The table lists mean nearest-neighbour distance and phonon-limited resistivity at 300 K for 13 crystals that contain titanium, all calculated with r2SCAN in the unnamed code.

| crystal | structure | mean nearest-neighbour distance (Å) | resistivity from phonons at 300 K (μΩ cm) |
|---|---|---|---|
| Ti2InC | P6_3/mmc | 2.347 | 11.89 |
| TiNbWSi6 | P2 | 2.531 | 34.35 |
| HfTi3N4 | Pmmm | 2.128 | 24.77 |
| ZrTiN2 | R3m | 2.022 | 34.01 |
| ZrTiSi2Ge2 | F222 | 2.638 | 15.92 |
| TiTa3C4 | Pmmm | 2.204 | 17.69 |
| TiAl2W5 | P-4m2 | 2.554 | 76.50 |
| HfTi2CN2 | P3m1 | 2.164 | 25.74 |
| TiNbC2 | P4/mmm | 2.198 | 18.49 |
| TiW3N4 | P-6m2 | 2.144 | 41.92 |
| Ti3WC4 | I4/mmm | 2.158 | 28.90 |
| Ti3Cu | Pm-3n | 2.559 | 53.30 |
| Ti2AlN | R3m | 2.260 | 18.23 |

Between the mean nearest-neighbour distance and the phonon-limited resistivity at 300 K there is no clear connection in this set.